## Results for sheets that contain sulfur: interlayer binding energy, layer spacing and mean nearest-neighbour distance

For 12 sheets that contain sulfur, the interlayer binding energy, layer spacing and mean nearest-neighbour distance were calculated with PET-MAD-S 1.6+D3(BJ), using UPET 0.3.1. The results are collected in the following table.

```
crystal                         form  binding energy of the two layers (J/m²)  layer spacing (Å)  mean nearest-neighbour distance (Å)
Bi2Te2S       turned 180°, Te over S                                    0.315              10.22                                3.012
Bi2S3    parallel, S over a deeper S                                    0.329               9.23                                2.773
As2Te2S       turned 180°, Te over S                                    0.341               9.81                                2.758
BiSbS3        turned 180°, S over Bi                                    0.336               9.25                                2.728
ZrSeS        turned 180°, Se over Zr                                    0.334               6.06                                2.608
In2SeS    parallel, Se over a hollow                                    0.296               8.24                                2.584
HfSeS            parallel, S over Se                                    0.230               6.60                                2.583
ZrS2             parallel, S over Zr                                    0.315               5.94                                2.567
HfS2          turned 180°, S over Hf                                    0.312               5.93                                2.542
GaInS2        turned 180°, S over Ga                                    0.306               7.97                                2.433
WS2               parallel, S over S                                    0.309               6.63                                2.408
MoS2           turned 180°, S over S                                    0.275               6.66                                2.404
```

Of all the crystals listed, Bi2Te2S had the largest mean nearest-neighbour distance and MoS2 the smallest. In most cases, a crystal with a larger mean nearest-neighbour distance than another also had a higher interlayer binding energy. One exception was HfSeS: its mean nearest-neighbour distance was larger than that of WS2 (2.583 Å against 2.408 Å), yet its interlayer binding energy, 0.230 J/m², was lower than the 0.309 J/m² of WS2.